## Lattice parameter b, lattice parameter c and formation energy of crystals of space group Cm

For 8 crystals of space group Cm, the table gives the lattice parameter b, lattice parameter c and formation energy as calculated with revPBE+D3. The calculations were run in SIESTA.

| crystal | b (Å) | c (Å) | formation energy (eV/atom) |
|---|---|---|---|
| AlInO3 | 3.14 | 5.98 | -2.103 |
| ZnBe2CdSe4 | 3.83 | 6.82 | -0.619 |
| ZnBe2CdTeSe3 | 3.94 | 6.91 | -0.519 |
| ZnBe2CdTe2Se2 | 4.00 | 7.00 | -0.393 |
| Al4Sb2AsP | 4.17 | 7.21 | -0.346 |
| ZnBe2CdTe3Se | 4.10 | 7.25 | -0.322 |
| Al2SbAs | 4.21 | 7.28 | -0.321 |
| ZnBe2CdTe4 | 4.17 | 7.36 | -0.213 |

ZnBe2CdTe4 has the largest lattice parameter c in the table, 7.36 Å, and AlInO3 the smallest, 5.98 Å. Sorted by formation energy, the crystals stand in exactly the same order as sorted by lattice parameter c, without exception.